All entries in the table come from rev-vdW-DF2 calculations in VASP 6.6.1 and give the minimum direct gap, electron affinity and ionisation energy of 7 films with (110) faces. All calculations used structures relaxed beforehand with r2SCAN.

| crystal | crystal structure | film | minimum direct gap (eV) | electron affinity (eV) | ionisation energy (eV) |
|---|---|---|---|---|---|
| Zn3SO2(110) | Cmc2_1 | 10.2 Å | 1.71 | 4.840 | 6.538 |
| InSb(110) | zinc blende | 4.6 Å | 1.30 | 3.951 | 4.924 |
| InAgSe2(110) | I-42d | 4.3 Å | 1.93 | 4.236 | 6.035 |
| ThCl4(110) | I4_1/amd | 17.9 Å | 3.63 | 4.669 | 8.289 |
| BP(110) | zinc blende | 11.2 Å | 1.11 | 5.471 | 5.745 |
| MgGeP2(110) | I-42d | 6.1 Å | 0.62 | 4.790 | 5.410 |
| AgGaS2(110) | I-42d | 8.0 Å | 1.77 | 4.457 | 6.151 |

The largest minimum direct gap in the table belongs to ThCl4(110) (3.63 eV), the smallest minimum direct gap to MgGeP2(110) (0.62 eV). Crystals with a higher ionisation energy tend to have a larger minimum direct gap as well. Zn3SO2(110) runs against this trend: its ionisation energy is higher than that of InAgSe2(110) (6.538 eV against 6.035 eV), yet its minimum direct gap is smaller (1.71 eV against 1.93 eV).